For each of 12 crystals of two elements, we calculated the shear modulus, Debye temperature and Poisson's ratio with PBEsol, using the unnamed code, and the results are collected in the table below.

```
crystal    structure  shear modulus (GPa)  elastic Debye temperature (K)  Poisson's ratio
SrCa            R-3m                 6.31                            154            0.308
GeSn            P2_1                28.18                            238            0.251
TaCu       CsCl type                42.25                            241            0.404
TaNb          P4/mmm                48.74                            251            0.385
SiSn            P2_1                27.09                            261            0.209
YZn2     cubic Laves                42.20                            317            0.270
Nb3Se4        P6_3/m                50.33                            329            0.253
MnF2          rutile                27.40                            375            0.367
VPt2            Immm               133.73                            383            0.293
OsSi       CsCl type               141.83                            449            0.302
TiS           P4/nmm                52.23                            461            0.281
SnO2            Pbca                72.23                            473            0.310
```

A higher shear modulus and a higher Debye temperature tend to go together in these crystals, even if not every crystal fits the pattern. TaNb and MnF2 are an example that does not fit. Although the shear modulus of TaNb is higher (48.74 GPa, versus 27.40 GPa for MnF2), its Debye temperature is lower (251 K, versus 375 K). Of all the crystals in the table, OsSi has the highest shear modulus, at 141.83 GPa, and SrCa the lowest shear modulus, at 6.31 GPa.